Calculated maximum atomic spin moment and degree of spin polarisation near the Fermi level for crystals of the Cu3Au type

For 10 crystals of the Cu3Au type, the table gives maximum atomic spin moment and degree of spin polarisation near the Fermi level. Everything in it was computed with LDA in SIESTA. The crystal structures were relaxed beforehand with a different method, PBEsol. The mean atomic mass isn't a calculated result. It follows directly from the formula.

```
crystal,max. spin moment of an atom (μB),mean atomic mass (u),degree of spin polarisation (%)
FePt3,3.2,160,39
Ni3Au,0.5,93,77
CrRh3,1.6,90,39
VPd3,1.3,93,91
Fe3Au,2.5,91,68
MnNi3,3.0,58,17
VPt3,1.4,159,74
TiAg3,1.4,93,53
AlNi3,0.2,51,22
Fe3W,0.5,88,33
```

At the top end for degree of spin polarisation near the Fermi level is VPd3 with 91 %. At the bottom is MnNi3 with 17 %. Broadly, the crystals with a higher mean atomic mass are the ones with a higher degree of spin polarisation near the Fermi level, though there are exceptions. FePt3 doesn't fit that tendency. Its mean atomic mass is higher than that of Ni3Au (160 u against 93 u), yet its degree of spin polarisation near the Fermi level is lower (39 % against 77 %). FePt3 and VPt3 have nearly the same mean atomic mass (160 u and 159 u), but clearly different values of degree of spin polarisation near the Fermi level: 39 % and 74 %.